### Films with (100) faces: surface energy, density of states near the Fermi level and work function

The table below lists the surface energy, density of states near the Fermi level and work function of 8 films with (100) faces. All values were calculated with PBEsol in VASP.

```
crystal          crystal structure    film  surface energy (J/m²)  DOS within 0.2 eV of the Fermi level (states/eV per atom)  work function (eV)
Li2AgF6(100)              P4_2/mnm   7.1 Å                  0.355                                                      0.361               8.814
AgIrSi2(100)                Pmn2_1   7.1 Å                  1.104                                                      0.271               4.686
VCoB2(100)                   I-4m2   5.9 Å                  4.072                                                      0.757               4.618
Ge3C(100)                    P-4m2   9.1 Å                  0.937                                                      0.224               4.606
CaFe2P2(100)                I4/mmm   5.7 Å                  2.097                                                      0.863               4.067
TiMoN(100)                   I-4m2   6.3 Å                  2.118                                                      0.850               3.932
CaSb2(100)                    Cmcm  11.4 Å                  0.782                                                      0.467               3.736
La3Ni2B2N3(100)             I4/mmm   5.6 Å                  1.730                                                      0.509               2.752
```

As a rule, crystals with a higher surface energy are seen to have a higher density of states near the Fermi level as well, although there are exceptions. An exception to this tendency is formed by AgIrSi2(100) and CaSb2(100). The surface energy of AgIrSi2(100) is higher (1.104 J/m² against 0.782 J/m²), yet its density of states near the Fermi level (0.271 states/eV per atom) is lower than that of CaSb2(100) (0.467 states/eV per atom).

A further exception is found for VCoB2(100) and CaFe2P2(100). The higher surface energy is held by VCoB2(100) (4.072 J/m² against 2.097 J/m²), yet its density of states near the Fermi level is lower: 0.757 states/eV per atom compared with 0.863 states/eV per atom for CaFe2P2(100). Of all crystals in the table, CaFe2P2(100) has the highest density of states near the Fermi level, 0.863 states/eV per atom, while Ge3C(100) has the lowest density of states near the Fermi level, 0.224 states/eV per atom.